### Lattice parameter a, band gap and effective hole mass across crystals of space group I4/mcm, computed values

The table below lists the lattice parameter a, band gap and effective hole mass of 6 crystals of space group I4/mcm, all calculated with PBEsol+D3 in SIESTA.

| crystal | a (Å) | band gap (eV) | hole mass (mₑ) |
|---|---|---|---|
| RbPb2I5 | 8.8976 | 1.794 | 0.83 |
| CsPb2I5 | 8.9399 | 1.856 | 0.86 |
| CsPb2Br5 | 8.4116 | 2.891 | 1.25 |
| K3CdH5 | 7.4269 | 3.372 | 1.84 |
| K3ZnH5 | 7.2989 | 3.524 | 1.42 |
| CsPb2Cl5 | 8.0519 | 3.664 | 1.65 |

The largest band gap belongs to CsPb2Cl5 (3.664 eV), the smallest band gap to RbPb2I5 (1.794 eV). Crystals with a larger band gap tend to have a larger effective hole mass as well, though this is not a strict rule. An example that breaks the trend is K3ZnH5, which has a larger band gap than K3CdH5 (3.524 eV and 3.372 eV) but an effective hole mass that is smaller (1.42 mₑ and 1.84 mₑ).